## Band gaps of crystals of three elements

The numbers in this table are calculated, not measured: band gaps for 12 crystals of three elements, from PBEsol runs in ABINIT 10.8.3. Before these calculations, all structures had been relaxed with LDA. The column for mean atomic mass is just taken from the formula, no calculation involved.

| crystal | structure | band gap (eV) | mean atomic mass (u) |
|---|---|---|---|
| NaYF4 | R-3m | 7.03 | 31.3 |
| HfSi2O6 | C222 | 5.05 | 36.7 |
| BaTiO3 | Amm2 | 2.03 | 46.6 |
| GaAlP2 | P3m1 | 1.39 | 39.7 |
| GaIn2P3 | Cm | 0.82 | 65.4 |
| Cd2SeS | Pmn2_1 | 0.78 | 84.0 |
| Cd4Se3S | Pmm2 | 0.60 | 89.8 |
| IrSbS | Pmn2_1 | 0.52 | 115.3 |
| In2CS | R3m | 0.00 | 68.4 |
| BaPtAs | P6_3/mmc | 0.00 | 135.8 |
| ZnCuO2 | P3m1 | 0.00 | 40.2 |
| TiCo2Sn | Heusler | 0.00 | 71.1 |

In most cases the crystal with the larger band gap has the lower mean atomic mass. Cd2SeS and ZnCuO2 don't fit this. The band gap of Cd2SeS is larger (0.78 eV vs. 0.00 eV), but its mean atomic mass of 84.0 u is higher than the 40.2 u of ZnCuO2.